The table below lists the density of states near the Fermi level, change in volume per atom and distance to the site's neighbours of 8 point defects in crystals that contain tin, calculated with PBEsol in VASP 6.6.1.

```
crystal     crystal structure    defect  DOS within 0.4 eV of the Fermi level (states/eV per atom)  change in volume (%)  mean distance to neighbours (Å)
LiLaSnP2                 Pmmm  16.7% Hf                                                      0.324                  -2.0                            2.871
Ni3Cu3Sn2               P-6m2  16.7% Co                                                      0.602                  -1.2                            2.624
Si3Sn2                    R3m   16.7% P                                                      0.343                  -0.1                            2.494
Si3Ge3SnC                  Pm  16.7% As                                                      0.182                   0.4                            2.502
Zn3Pt3Sn2                Pmm2  16.7% Al                                                      0.284                   0.6                            2.874
Cu5AgSn2                 Pmm2    25% Sb                                                      0.244                   0.7                            2.827
Cu3Ag3Sn2                  Pm  8.33% Cd                                                      0.256                   1.0                            2.935
Si3Ge2SnC2                 Pm     25% P                                                      0.145                   7.0                            2.379
```

Among the crystals considered, Ni3Cu3Sn2 with 16.7% Co has the highest density of states near the Fermi level (0.602 states/eV per atom) and Si3Ge2SnC2 with 25% P the lowest (0.145 states/eV per atom). For most of the crystals, a larger change in volume per atom goes together with a lower density of states near the Fermi level. One departure from the trend involves Cu3Ag3Sn2 with 8.33% Cd and Si3Ge3SnC with 16.7% As: Cu3Ag3Sn2 with 8.33% Cd has the larger change in volume per atom of the two (1.0 % versus 0.4 %) but the higher density of states near the Fermi level (0.256 states/eV per atom versus 0.182 states/eV per atom). The mean density of states near the Fermi level is 0.223 states/eV per atom for the 3 crystals that contain silicon and 0.342 states/eV per atom for the rest of the set.